Calculated minimum direct gap and mean nearest-neighbour distance of crystals of space group P3m1 that contain sulfur

Listed here are 12 crystals of space group P3m1 that contain sulfur with their minimum direct gap and mean nearest-neighbour distance, all calculated at the rev-vdW-DF2 level using Quantum ESPRESSO.

| crystal | minimum direct gap (eV) | mean nearest-neighbour distance (Å) |
|---|---|---|
| TiSn2Se3S3 | 0.3 | 2.60 |
| Mo4Te2Se3S3 | 0.8 | 2.52 |
| Zr2Sn3Se5S5 | 1.0 | 2.64 |
| Ga8Se5S3 | 0.9 | 2.43 |
| HfSnSe2S2 | 0.9 | 2.64 |
| HgPbS2 | 0.8 | 2.64 |
| PtSnS4 | 1.4 | 2.49 |
| Hf2Se3S | 1.2 | 2.63 |
| ZrHfSeS3 | 1.0 | 2.58 |
| Pt2SnSe3S3 | 0.8 | 2.53 |
| Pt2SeS3 | 0.8 | 2.43 |
| AlGe2SbS5 | 0.7 | 2.59 |

The values give no clear sign that mean nearest-neighbour distance and minimum direct gap are connected in this set.